Calculated values of mean nearest-neighbour distance, elastic constant C12, elastic constant C44 and Young's modulus for crystals that contain yttrium

Using UPET, PET-OMAD-S calculations were carried out for 12 crystals that contain yttrium. The table holds their calculated mean nearest-neighbour distance, elastic constant C12, elastic constant C44 and Young's modulus.

| crystal | structure | mean nearest-neighbour distance (Å) | C12 (GPa) | C44 (GPa) | Young's modulus (GPa) |
|---|---|---|---|---|---|
| YSc2N3 | I4/mmm | 2.2110 | 91.12 | 142.97 | 345 |
| YSc2InN4 | I-4m2 | 2.2346 | 100.97 | 124.64 | 290 |
| LuYAl6 | P4/mmm | 2.9562 | 35.41 | 61.88 | 134 |
| YScAl2P4 | R-3m | 2.5791 | 59.93 | 55.53 | 130 |
| YInCu2 | Heusler | 2.8312 | 71.53 | 43.81 | 97 |
| YPd2Pb | Heusler | 2.9358 | 94.00 | 38.95 | 71 |
| Y3Si2Br | P-3m1 | 2.8490 | 22.27 | 36.96 | 78 |
| Y4Pd4SiBi | P4/m | 2.7944 | 69.93 | 35.85 | 79 |
| YAs | rock salt | 2.8747 | 29.40 | 34.47 | 125 |
| YTlS2 | R-3m | 2.8386 | 26.66 | 28.25 | 70 |
| Y3Mg2Al | P-3m1 | 3.1677 | 28.09 | 22.28 | 64 |
| YSe | rock salt | 2.8448 | 14.75 | 4.93 | 66 |

Crystals with a higher Young's modulus mostly had a higher elastic constant C44 as well. YAs (Young's modulus 125 GPa, elastic constant C44 34.47 GPa) and YPd2Pb (Young's modulus 71 GPa, elastic constant C44 38.95 GPa) did not fit: the crystal with the higher Young's modulus had the lower elastic constant C44. YSc2N3 had the highest Young's modulus, at 345 GPa, and Y3Mg2Al the lowest, at 64 GPa. For the 3 entries that contain scandium, the mean Young's modulus came to 255 GPa. For the others it came to 87 GPa.